Computed densities of crystals of three elements

Computed values of the densities are given for 12 crystals of three elements. We used MACE-MPA-0 within MACE 0.3.16. We list the mean atomic mass for reference. It derives from the formula, not from the calculations.

```
crystal   structure  density (g/cm³)  mean atomic mass (u)
TaAsTe4        Cmmm            6.979                127.71
Au2SiP2        Cmcm            8.078                 96.79
Cu3IBr2       P-3m1            6.226                 79.56
TaWSi4         Cmmm            9.528                 79.52
BiFeO3          R3m            7.582                 62.56
CdCu5O6          Cm            5.926                 43.84
Cd2B2O5         P-1            4.894                 36.27
Ga4SiO8        C2/m            5.118                 33.46
Si4SnC3          Cm            3.887                 33.39
Mg3Zn2O5       C2/m            4.776                 28.37
Na4CuO3          Cc            2.838                 25.44
Mg3Ti2O7     Cmc2_1            3.710                 23.39
```

Among these crystals, the density is highest for TaWSi4 (9.528 g/cm³). It is lowest for Na4CuO3 (2.838 g/cm³). Crystals with a higher density tend to have a higher mean atomic mass. The trend is not strict.

Compare TaWSi4 with TaAsTe4. The density is higher for TaWSi4 (9.528 g/cm³ against 6.979 g/cm³). The mean atomic mass is lower for TaWSi4 (79.52 u against 127.71 u). Of TaAsTe4 and TaWSi4, TaAsTe4 has the heavier atoms, yet it is the less dense of the two. Its atoms take up more room, with a volume per atom of 30.385 Å³ against 13.859 Å³. Density is the mean atomic mass divided by the volume per atom. The larger volume per atom of TaAsTe4 therefore accounts for the difference. The mean density is 4.978 g/cm³ over the 7 crystals that contain oxygen. It is 6.940 g/cm³ over the remaining crystals.